For this screening we calculated the formation energy and density of states near the Fermi level of 11 crystals that contain aluminium using PBEsol as implemented in VASP 6.6.1, and the results are collected in the table.

\begin{tabular}{lrrr}
\hline
crystal & structure & formation energy (eV/atom) & DOS within 0.2 eV of the Fermi level (states/eV per atom) \\
\hline
Al2Au & CdI2 type & -0.2410 & 0.3 \\
Al2NiCu2 & R3m & -0.1291 & 0.5 \\
Ti2AlSi3 & Amm2 & -0.6392 & 0.4 \\
Al5Fe2Ni3 & C2/m & -0.5648 & 0.5 \\
Al3Ni2Rh & P4/mmm & -0.8066 & 0.4 \\
Sr2AlPd2 & Fdd2 & -0.6424 & 0.5 \\
Al3Cu2Ag & Fmm2 & -0.1042 & 0.3 \\
Al3NiCu2 & P-3m1 & -0.3722 & 0.2 \\
TiAl2RuW & I4mm & -0.3228 & 0.7 \\
Mn2AlCu & Pmmm & 0.0139 & 0.8 \\
SrAlGe & P-6m2 & -0.4931 & 0.4 \\
\hline
\end{tabular}

Across this set, knowing the formation energy of a crystal says little about its density of states near the Fermi level.